### Calculated formation energy, volume per atom and density of crystals of three elements

VASP 6.6.1 was used with PBE to calculate the formation energy, volume per atom and density of 14 crystals of three elements. The table gives the results. The column of mean atomic mass is not output of the calculations. It is taken from the formula.

```
crystal           structure  mean atomic mass (u)  formation energy (eV/atom)  volume per atom (Å³)  density (g/cm³)
Li5TiP3                C2/c                    19                       −0.78                 16.63              1.9
K6SO5                  P31m                    29                       −1.04                 20.90              2.3
Rb2SiF6               Fm-3m                    35                       −3.14                 17.73              3.3
LaYCl6                  P-3                    55                       −2.35                 25.93              3.5
NaNbO3                  R-3                    33                       −2.56                 13.27              4.1
Mg2CuO3                Immm                    27                       −1.93                  9.63              4.6
Mg3Zn2O5               Immm                    28                       −2.16                  9.84              4.8
In3B5C                 Amm2                    46                        0.43                 13.07              5.8
YFeO3      cubic perovskite                    39                       −2.20                 10.77              5.9
LaCu2Si2             I4/mmm                    64                       −0.59                 17.24              6.2
PdSeS                 P2_13                    72                       −0.21                 19.05              6.3
Ga3InO6                  Pc                    42                       −1.69                 10.52              6.6
Hf2Ni3Si4              Cmce                    72                       −0.75                 13.57              8.8
TiHg2O4              I4/mmm                    73                       −1.25                 13.13              9.3
```

- The mean atomic mass tends to follow the density. It is mostly higher where the density is higher.
- Mg2CuO3 is an exception. Its density is higher than that of Rb2SiF6, 4.6 g/cm³ against 3.3 g/cm³. Yet its mean atomic mass is lower, 27 u against 35 u.
- Density is mean atomic mass divided by volume per atom. Rb2SiF6 has the higher mean atomic mass. Its volume per atom is also larger, 17.73 Å³ against 9.63 Å³ for Mg2CuO3. The volume difference is large enough to make Rb2SiF6 the less dense crystal.
- Mg3Zn2O5 and LaYCl6 form another exception. Mg3Zn2O5 has the higher density, 4.8 g/cm³ against 3.5 g/cm³. Its mean atomic mass is nonetheless lower, 28 u against 55 u.
- The heavier atoms belong to LaYCl6. So does the lower density. More room per atom explains this: 25.93 Å³ for LaYCl6, 9.84 Å³ for Mg3Zn2O5. Density equals mean atomic mass over volume per atom.
- TiHg2O4 has the highest density in the table, at 9.3 g/cm³. Li5TiP3 has the lowest, at 1.9 g/cm³.